### Calculated net spin moment per atom and density of states near the Fermi level for elemental crystals

I ran 9 elemental crystals through FLEUR at the LDA level. The table gives their net spin moment per atom and density of states near the Fermi level. The structures were relaxed first, with PBE. These calculations used them as they were.

| crystal | structure | net moment per atom (μB) | DOS within 0.2 eV of the Fermi level (states/eV per atom) |
|---|---|---|---|
| Fe | fcc | 0.00 | 1.78 |
| Ni | hcp | 0.60 | 2.10 |
| Co | Fd-3m | 1.68 | 1.37 |
| Ni | bcc | 0.53 | 1.90 |
| Co | I4/mmm | 1.70 | 1.51 |
| Co | fcc | 1.58 | 1.24 |
| Rh | Fd-3m | 0.00 | 2.37 |
| Co | P6_3/mmc | 1.58 | 0.98 |
| Fe | bcc | 2.11 | 1.03 |

Group the crystals by whether they contain cobalt. The 4 that do have a mean net spin moment per atom of 1.64 μB. The others come to 0.65 μB. There is a rough inverse trend. A higher density of states near the Fermi level mostly comes with a smaller net spin moment per atom. Compare Co (I4/mmm) with Co (P6_3/mmc). Co (I4/mmm) has a higher density of states near the Fermi level (1.51 states/eV per atom against 0.98 states/eV per atom). Its net spin moment per atom, though, is larger: 1.70 μB against 1.58 μB.